### Table of distance to the site's neighbours and change in volume per atom: point defects in crystals that contain germanium

The table lists the distance to the site's neighbours and change in volume per atom of 15 point defects in crystals that contain germanium, calculated with MACE-MPA-0 in MACE.

| crystal | crystal structure | defect | mean distance to neighbours (Å) | change in volume (%) |
|---|---|---|---|---|
| Si3GeO8 | P-4 | Ga-doped, cell of 24 atoms | 1.8320 | 3.230 |
| SiGe | Cm | 8.33% Bi | 2.6696 | 2.736 |
| MgGeO3 | R-3 | Na-doped, cell of 40 atoms | 2.2594 | 1.567 |
| Si3GeSn2N8 | Pm | Al-doped, cell of 28 atoms | 1.8807 | 1.552 |
| Si5Ge2C3 | Cm | 16.7% B | 1.9947 | 0.837 |
| Si3Ge | R3m | 8.33% Ga, +1% biaxial strain in the (0001) plane | 2.3857 | 0.647 |
| SiGeN2O | Cm | F-doped, cell of 30 atoms | 1.7873 | 0.583 |
| Ni4Pt4Si5Ge3 | Pm | Cu-doped, cell of 32 atoms | 2.6115 | 0.459 |
| Si4GeC3 | P-43m | 6.25% Al | 2.1109 | 0.450 |
| Zr3GeO8 | Cmmm | In-doped, cell of 48 atoms | 2.1941 | 0.309 |
| Si2GeC | Pmn2_1 | Al-doped, cell of 32 atoms | 1.9772 | 0.290 |
| Si7Ge | R-3m | 14.3% As, +0.8% biaxial strain in the (0001) plane | 2.6040 | 0.075 |
| Si5GeSn4 | Cm | 12.5% Sb | 2.6722 | 0.003 |
| FeCo2Ge | Heusler | 12.5% Ni | 2.4987 | -0.456 |
| Ge3N4 | Fd-3m | Mn-doped, cell of 28 atoms | 1.9902 | -1.095 |

The change in volume per atom ranges from -1.095 % for Mn-doped Ge3N4 to 3.230 % for Ga-doped Si3GeO8. The distance to the site's neighbours and the change in volume per atom vary here without an evident connection. Si5Ge2C3 with 16.7% B and Mn-doped Ge3N4 have nearly the same distance to the site's neighbours, 1.9947 Å and 1.9902 Å, but clearly different changes in volume per atom: 0.837 % and -1.095 %.